## A table of distance to the site's neighbours, substitution energy and change in volume per atom for hafnium-doped crystals

The following table gives calculated values for the distance to the site's neighbours, substitution energy and change in volume per atom of 11 hafnium-doped crystals. The calculations were carried out in the unnamed code with PBEsol.

| crystal | crystal structure | defect | mean distance to neighbours (Å) | substitution energy (eV) | change in volume (%) |
|---|---|---|---|---|---|
| TiPt3 | P6_3/mmc | Hf-doped, cell of 32 atoms | 2.79 | -0.74 | 0.889 |
| ZrOs2 | P6_3/mmc | Hf-doped, cell of 36 atoms | 3.07 | 0.01 | -0.085 |
| Ti3Se4 | P6_3/m | Hf-doped, cell of 28 atoms | 2.63 | 0.04 | 1.372 |
| TiAl3 | Cu3Au type | Hf-doped, cell of 32 atoms | 2.83 | 0.05 | 1.067 |
| TiTaC2 | Pmmn | Hf-doped, cell of 32 atoms | 2.23 | 0.14 | 1.364 |
| TaNbAl6 | Cmmm | Hf-doped, −0.75% biaxial strain in the (010) plane, cell of 32 atoms | 2.82 | 0.22 | 0.512 |
| Pa | fcc | Hf-doped, cell of 27 atoms | 3.22 | 0.27 | -0.418 |
| TaW2Si6 | C2/m | Hf-doped, cell of 45 atoms | 2.68 | 0.31 | 0.616 |
| ZrNi2Si2 | I4/mmm | Hf-doped, cell of 25 atoms | 2.96 | 0.35 | -0.249 |
| Zr2PtIr3Si4 | P-4m2 | Hf-doped, cell of 30 atoms | 3.10 | 0.42 | -0.154 |
| TiNiSi2 | Pmmm | Hf-doped, cell of 32 atoms | 2.69 | 0.42 | 1.580 |

The change in volume per atom does not follow the substitution energy in any clear way here. If we separate the 4 crystals that contain silicon from the rest, we find an average substitution energy of 0.38 eV for this group and 0.00 eV for the remaining crystals. Each defect is neutral, and its energy is taken relative to the pure elements, with which atoms are exchanged.